I calculated the volume per atom and minimum optical phonon frequency of 10 crystals that contain vanadium with PET-OMat-S in UPET 0.3.1, and the table below lists the results.

\begin{tabular}{lrrr}
\hline
crystal & structure & volume per atom (Å³) & min. optical phonon at Γ (cm⁻¹) \\
\hline
Ti2VCN2 & I4mm & 9.51 & 191.79 \\
PrVSO2 & P4/mmm & 15.31 & -199.49 \\
V7Fe6 & R-3m & 12.16 & 102.29 \\
VSiC2 & R3m & 11.07 & 164.78 \\
Ta2V3CN4 & Amm2 & 9.72 & 117.06 \\
ZrTaNbVC4 & R3m & 11.14 & 98.84 \\
Ta3VO10 & P4mm & 18.42 & -190.04 \\
YHf2V & Pmm2 & 22.42 & 44.16 \\
MgVPO6 & Cm & 12.76 & -317.61 \\
VInSnC & P3m1 & 20.25 & 50.12 \\
\hline
\end{tabular}

Where the volume per atom is larger, the minimum optical phonon frequency tends to be lower, with some exceptions. Compare YHf2V with MgVPO6: the first has the larger volume per atom (22.42 Å³ against 12.76 Å³) and still the higher minimum optical phonon frequency (44.16 cm⁻¹ against -317.61 cm⁻¹).

I see the same kind of exception for VInSnC and PrVSO2. With 20.25 Å³, VInSnC has a larger volume per atom than PrVSO2 with 15.31 Å³, but its minimum optical phonon frequency of 50.12 cm⁻¹ is higher than the -199.49 cm⁻¹ of PrVSO2. In this set the volume per atom is smallest for Ti2VCN2 (9.51 Å³) and largest for YHf2V (22.42 Å³). I list imaginary phonon frequencies as negative numbers in the table. Where one appears, the structure is not stable in the form given here.